This table holds calculated band gap, volume per atom and density for 17 crystals of space group Cm. I ran the calculations in the unnamed plane-wave code at the PBEsol level. The column with the mean atomic mass is taken from the formula, not from the calculations.

```
crystal    band gap (eV)  volume per atom (Å³)  mean atomic mass (u)  density (g/cm³)
Ge                  0.00                  22.8                  72.6             5.29
Ge2Sb2Te5           0.00                  29.9                 114.1             6.34
Al4W                0.00                  15.8                  58.4             6.12
CoPt9Ir6            0.00                  14.4                 185.5            21.36
Si7C                0.00                  17.2                  26.1             2.52
Al3Cu2              0.00                  14.5                  41.6             4.77
SiGe3               0.16                  22.0                  61.5             4.64
Cd4Te3S             0.37                  31.5                 108.1             5.69
Si13Ge3             0.38                  20.5                  36.4             2.95
Si3Ge               0.48                  20.6                  39.2             3.16
SiC3                0.68                   8.1                  16.0             3.28
Mg3Zn5O8            1.53                  11.8                  33.0             4.64
BaTiO3              2.28                  12.7                  46.6             6.10
Sc3Al5N8            3.14                  11.7                  23.9             3.40
Al5Ga3N8            3.19                  10.8                  28.5             4.38
RbBr                3.98                  35.1                  82.7             3.91
SrCl2               5.25                  27.5                  52.8             3.19
```

In this table the highest density belongs to CoPt9Ir6, with 21.36 g/cm³, and the lowest density to Si7C, with 2.52 g/cm³. Where the density is higher, the mean atomic mass tends to be higher too. One deviation concerns Mg3Zn5O8 and SrCl2: with 4.64 g/cm³ against 3.19 g/cm³, Mg3Zn5O8 has the higher density, yet its mean atomic mass, 33.0 u, is lower than the 52.8 u of SrCl2. SrCl2 is less dense than Mg3Zn5O8 even though its atoms are heavier. The reason is that they take up more room, with a volume per atom of 27.5 Å³ against 11.8 Å³.